Calculated minimum direct gap, ionisation energy, electron affinity and mean nearest-neighbour distance of films with (11-20) faces that contain sulfur

The table below gives the minimum direct gap, ionisation energy, electron affinity and mean nearest-neighbour distance of 9 films with (11-20) faces that contain sulfur. I calculated all values with PBE in the unnamed code.

```
crystal             crystal structure                    film  minimum direct gap (eV)  ionisation energy (eV)  electron affinity (eV)  mean nearest-neighbour distance (Å)
ZnS(11-20)                   wurtzite                   5.8 Å                    2.724                     6.2                     3.5                               2.2924
MgZn4S5(11-20)                      –   8 Å, S at the surface                    2.643                     6.2                     3.5                               2.3063
Mg2Zn8Se5S5(11-20)                  –  8 Å, Se at the surface                    2.435                     6.0                     3.6                               2.3539
RbLuSO(11-20)                     R3m                   7.4 Å                    2.422                     4.2                     1.8                               2.3876
Zn3CdS4(11-20)                   P3m1                   5.9 Å                    2.346                     6.2                     3.8                               2.3229
Mg2Zn8Te5S5(11-20)                  –  8 Å, Te at the surface                    2.282                     5.6                     3.3                               2.3986
Zn2SeS(11-20)                       –   8 Å, S at the surface                    2.150                     6.0                     3.9                               2.3316
CdHgTeS(11-20)                   P3m1                   6.7 Å                    1.316                     5.6                     4.3                               2.5827
Cd3Hg2SeS4(11-20)                 R3m                   6.4 Å                    1.272                     5.7                     4.4                               2.5250
```

Where one crystal has a larger mean nearest-neighbour distance than another, its minimum direct gap is in most cases smaller. Mg2Zn8Se5S5(11-20) does not fit this tendency: its mean nearest-neighbour distance is larger than that of Zn3CdS4(11-20) (2.3539 Å against 2.3229 Å), yet its minimum direct gap is larger (2.435 eV against 2.346 eV).

ZnS(11-20) has the largest minimum direct gap in the table, at 2.724 eV, while Cd3Hg2SeS4(11-20) has the smallest, at 1.272 eV. Taking the 3 crystals that contain cadmium as a group, I obtain a mean minimum direct gap of 1.645 eV, against 2.443 eV for all other entries.